## Crystals of two elements: computed density and mean nearest-neighbour distance

Listed here are the density and mean nearest-neighbour distance of 10 crystals of two elements. All values were obtained from PW91 calculations run in GPAW.

```
crystal	structure	density (g/cm³)	mean nearest-neighbour distance (Å)
W3Mo	Fm-3m	16.77	2.7512
YPt3	Cu3Au type	15.97	2.9153
WN2	P6_3/mmc	12.16	1.6369
Au2S	Pn-3m	9.19	2.3204
GaN	rock salt	7.09	2.1402
GaTe	CsCl type	6.51	3.1972
InAs	zinc blende	5.36	2.6732
GeO2	I4_1/amd	5.33	1.8924
TiO2	fluorite	4.71	2.0914
YAl2	cubic Laves	3.89	2.9437
```

No consistent tendency linking density to mean nearest-neighbour distance can be made out from these data. Although the density is nearly equal for InAs (5.36 g/cm³) and GeO2 (5.33 g/cm³), their mean nearest-neighbour distance differs clearly: 2.6732 Å against 1.8924 Å.